We calculate density and volume per atom for 9 crystals that contain indium with MACE-MPA-0, running MACE, and list the results below. The mean atomic mass follows from the formula of each crystal and is no output of the calculations.

```
crystal,structure,density (g/cm³),volume per atom (Å³),mean atomic mass (u)
In5Sb2AsP2,R3m,5.13,30.893,95.45
In4Se2SBr,Cm,4.92,30.773,91.15
YInAsBr3,Pmmm,4.56,31.429,86.39
Zr2InN,P6_3/mmc,7.36,17.546,77.82
AlGa3InAs5,C2,4.86,24.809,72.56
Al2In2As3P,Fmm2,4.39,25.525,67.42
GaInAg2S4,I-4,4.62,23.769,66.07
ScAlIn4N6,Cm,5.75,14.814,51.27
Al5InN6,P2/m,4.97,9.286,27.81
```

The volume per atom and the mean atomic mass tend to rise together here: a larger volume per atom usually comes with a higher mean atomic mass. Not every pair follows the pattern. For Al2In2As3P and Zr2InN, the volumes per atom are 25.525 Å³ and 17.546 Å³, so Al2In2As3P has the larger volume per atom, yet the mean atomic masses are 67.42 u and 77.82 u, and the mean atomic mass of Al2In2As3P is the lower one. The 3 crystals that contain nitrogen have a mean volume per atom of 13.882 Å³. The others average 27.866 Å³. The volume per atom spans from 9.286 Å³ for Al5InN6 to 31.429 Å³ for YInAsBr3.